**Table of surface energy and density of states near the Fermi level for a set of films with (10-10) faces**

For 12 films with (10-10) faces, the surface energy and density of states near the Fermi level have been calculated with PBEsol, using FLEUR. The results are collected in the table below.

\begin{tabular}{lrrrr}
\hline
crystal & crystal structure & film & surface energy (J/m²) & DOS within 0.2 eV of the Fermi level (states/eV per atom) \\
\hline
Ru(10-10) & hcp & 7.0 Å & 3.36 & 1.4 \\
In3Ni2(10-10) & P-3m1 & 3.8 Å & 1.41 & 0.9 \\
Tc(10-10) & hcp & 9.4 Å & 2.93 & 1.0 \\
Al3Cu(10-10) & P-3m1 & 9.6 Å & 0.75 & 0.3 \\
ZrTi(10-10) & P-3m1 & 5.3 Å & 1.83 & 1.6 \\
HfSi(10-10) & NiAs type & 15.9 Å & 1.51 & 0.3 \\
TaCu(10-10) & R-3m & 6.4 Å & 1.98 & 1.0 \\
NbMoAs2(10-10) & P-3m1 & 14.4 Å & 1.58 & 0.5 \\
ZrHf(10-10) & R-3m & 6.3 Å & 1.79 & 1.3 \\
ZnNiTe2(10-10) & P-3m1 & 3.7 Å & 0.46 & 0.5 \\
Nb2C(10-10) & CdI2 type & 5.4 Å & 3.34 & 1.0 \\
VMoN2(10-10) & P-3m1 & 7.2 Å & 2.44 & 0.6 \\
\hline
\end{tabular}

Crystals with a higher density of states near the Fermi level tend to have a higher surface energy as well, although the relation is not strict. One departure from the trend concerns ZrTi(10-10) and Nb2C(10-10). With a density of states near the Fermi level of 1.6 states/eV per atom, ZrTi(10-10) lies above Nb2C(10-10) at 1.0 states/eV per atom, but its surface energy, 1.83 J/m², is lower than that of Nb2C(10-10), 3.34 J/m².